# Maximum gap near the Fermi level and change in volume per atom calculated for point defects in crystals that contain tungsten

The following table reports calculated maximum gap near the Fermi level and change in volume per atom for 6 point defects in crystals that contain tungsten, obtained with r2SCAN in VASP 6.6.1.

```
crystal,crystal structure,defect,max. gap near the Fermi level (eV),change in volume (%)
Ba2MgWO6,Fm-3m,"Cu-doped, cell of 40 atoms",1.7,0.00
SrWO4,I4_1/a,12.5% N,2.6,1.53
WSnO4,P2_13,"In-doped, cell of 24 atoms",1.5,-1.67
Li2WSnO6,R3,"Hg-doped, cell of 40 atoms",3.0,3.86
WO3,P4/nmm,12.5% Nb,1.2,1.18
CaWO4,I4_1/a,"V-doped, cell of 24 atoms",3.7,-0.73
```

Among the crystals considered, Hg-doped Li2WSnO6 has the largest change in volume per atom (3.86 %), whereas In-doped WSnO4 has the smallest change in volume per atom (-1.67 %). Across the crystals listed, the maximum gap near the Fermi level gives no reliable indication of the change in volume per atom.